**A table of work function and density of states near the Fermi level for films that contain tungsten**

The table lists the work function and density of states near the Fermi level of 7 films that contain tungsten. All values were calculated with BLYP in SIESTA. The geometries used here had been relaxed with PBE first.

```
crystal          crystal structure    film  work function (eV)  DOS within 0.2 eV of the Fermi level (states/eV per atom)
Al4W(110)                     I4/m  13.9 Å                 3.4                                                       0.57
NbWCN(11-20)                  P3m1   7.4 Å                 3.7                                                       0.57
WMoSi2Ge2(100)                C2/m  16.2 Å                 4.0                                                       0.45
IrWO4(100)                    Cmmm   9.9 Å                 5.2                                                       0.61
NbW(010)                      Cmmm  11.4 Å                 3.8                                                       0.84
WMo4(100)                     C2/m  19.4 Å                 3.5                                                       0.72
Zr3Ru2WSi3(010)               Amm2  17.8 Å                 3.2                                                       0.54
```

NbW(010) has the highest density of states near the Fermi level in the table, at 0.84 states/eV per atom. WMoSi2Ge2(100) has the lowest density of states near the Fermi level, at 0.45 states/eV per atom. There is no obvious link between the work function and the density of states near the Fermi level here.